We calculated the band gaps of 8 crystals of three elements with PBE, using Quantum ESPRESSO, and collect the results in the table below. The structures entering the calculations were taken from an earlier relaxation with PBE+D3(BJ). The mean atomic mass listed in the table is not a calculated quantity but follows directly from the chemical formula.

```
crystal,structure,mean atomic mass (u),band gap (eV)
VW3S8,Pmm2,71.58,0.000
VSnTe4,P-3m1,113.34,0.000
NbSbSe4,P2/m,88.43,0.000
TaPF8,Cmmm,36.39,2.501
WMoS4,P-6m2,68.01,0.803
AlCuF4,Cmmm,27.75,0.623
ReMoSe4,P-6m2,99.67,0.000
AlBiO3,R3c,56.79,2.841
```

In general, the mean atomic mass decreases as the band gap increases, so that a larger band gap mostly goes with a lower mean atomic mass. Comparing AlBiO3 and AlCuF4 shows a deviation from this behaviour, since AlBiO3 combines a larger band gap (2.841 eV against 0.623 eV) with a mean atomic mass that is higher (56.79 u against 27.75 u).